# Crystals of space group R3m: calculated effective hole mass, effective electron mass and band gap

For 12 crystals of space group R3m, the effective hole mass, effective electron mass and band gap were obtained from optB88-vdW calculations in CP2K and are collected in the following table. All calculations were performed on geometries previously relaxed with PBEsol.

| crystal | hole mass (mₑ) | electron mass (mₑ) | band gap (eV) |
|---|---|---|---|
| GeSiC2 | 0.4 | 0.320 | 1.646 |
| AlGa4As3P2 | 0.2 | 0.077 | 0.809 |
| YAlGa2N4 | 0.7 | 0.327 | 0.868 |
| Ti2Pt2SiGe | 0.7 | 0.543 | 0.994 |
| ZrSiC2 | 0.7 | 0.475 | 0.996 |
| Zn5SeS4 | 0.4 | 0.156 | 1.584 |
| YScGa2N4 | 0.5 | 0.317 | 0.742 |
| Hf4SeS7 | 0.5 | 0.284 | 0.492 |
| Mg2Zn3Se2S3 | 0.4 | 0.168 | 1.851 |
| TiSiC2 | 1.4 | 0.708 | 1.314 |
| Al2GaInBN5 | 0.7 | 0.290 | 1.140 |
| MgCd3Se3S | 0.3 | 0.104 | 0.869 |

A larger effective hole mass is generally accompanied by a larger effective electron mass, although the trend is not strict. This tendency does not hold for Hf4SeS7 and GeSiC2. Although Hf4SeS7 has the larger effective hole mass of the two (0.5 mₑ against 0.4 mₑ), its effective electron mass, 0.284 mₑ, is smaller than that of GeSiC2, 0.320 mₑ.

A mean effective electron mass of 0.511 mₑ is obtained for the 4 crystals that contain silicon, and one of 0.215 mₑ for the remaining crystals. Of all entries, TiSiC2 shows the largest effective electron mass (0.708 mₑ) and AlGa4As3P2 the smallest (0.077 mₑ).